The table lists the Debye temperature and elastic constant C11 of 12 crystals of space group R3, calculated with SevenNet-0 in SevenNet 0.13.0.

```
crystal     elastic Debye temperature (K)  C11 (GPa)
AlGa3O6                             605.9        355
Mg2ZrGeO6                           578.2        271
Ni3SeO6                             532.1        264
AlGaIn2O6                           495.8        294
Al2SnPbO6                           454.2        278
LiSn2BiO6                           387.3        186
Li2NbAsO6                           372.9        193
LaScAlBiO6                          371.4        237
ScFeBi2O6                           319.5        161
KNaBi2O6                            254.1        118
Si5Sn3                              190.8         59
Ga5InSb6                            176.0         59
```

AlGa3O6 has the highest Debye temperature in the table, 605.9 K, and Ga5InSb6 the lowest Debye temperature, 176.0 K. Crystals with a higher elastic constant C11 mostly have a higher Debye temperature as well.

Not all crystals follow this. AlGaIn2O6 has a higher elastic constant C11 than Mg2ZrGeO6 (294 GPa against 271 GPa) but a lower Debye temperature (495.8 K against 578.2 K). A further exception: with 278 GPa against 264 GPa, Al2SnPbO6 has a higher elastic constant C11 than Ni3SeO6, yet a lower Debye temperature (454.2 K against 532.1 K).